## Computed formation energy, band gap and mean nearest-neighbour distance for crystals of space group P-42m

Each row is one of 13 crystals of space group P-42m, with its formation energy, band gap and mean nearest-neighbour distance as calculated with PBEsol in Quantum ESPRESSO.

| crystal | formation energy (eV/atom) | band gap (eV) | mean nearest-neighbour distance (Å) |
|---|---|---|---|
| BaCa3Zr4O12 | -3.3389 | 3.7 | 2.1654 |
| Li8SO3 | -1.4597 | 2.5 | 1.8222 |
| LiTaCu2S4 | -0.8103 | 1.9 | 2.3296 |
| AlGa6InN8 | -0.6216 | 1.5 | 1.9445 |
| CaCdCu4Sn2S8 | -0.5898 | 0.2 | 2.3480 |
| AlGa2BP4 | -0.3178 | 1.0 | 2.1537 |
| Tl5CuSe8 | -0.1468 | 0.0 | 2.5713 |
| In4Sb2AsP | -0.0986 | 0.0 | 2.6557 |
| Ag8SO3 | -0.0278 | 0.2 | 2.0673 |
| Si14GeSn | 0.0377 | 0.2 | 2.3732 |
| Zn2CdP2 | 0.0867 | 0.0 | 2.4765 |
| Au8SO3 | 0.1106 | 0.4 | 2.0570 |
| Zn2CdSb2 | 0.1794 | 0.0 | 2.7366 |

Of all the crystals here, Zn2CdSb2 gives the largest mean nearest-neighbour distance, 2.7366 Å, and Li8SO3 the smallest mean nearest-neighbour distance, 1.8222 Å. There's a trend here: go to a larger band gap and the mean nearest-neighbour distance tends to be smaller.

Not every pair fits. With 3.7 eV, BaCa3Zr4O12 has a larger band gap than AlGa6InN8 (1.5 eV), and still its mean nearest-neighbour distance of 2.1654 Å is larger than that of AlGa6InN8, 1.9445 Å. A further pair goes against the trend. Comparing LiTaCu2S4 with Ag8SO3, the band gap is 1.9 eV against 0.2 eV, so LiTaCu2S4 has the larger band gap, while its mean nearest-neighbour distance comes out larger: 2.3296 Å against 2.0673 Å.

These are calculations, so they do not show whether every crystal here can be made. A few exist only on paper.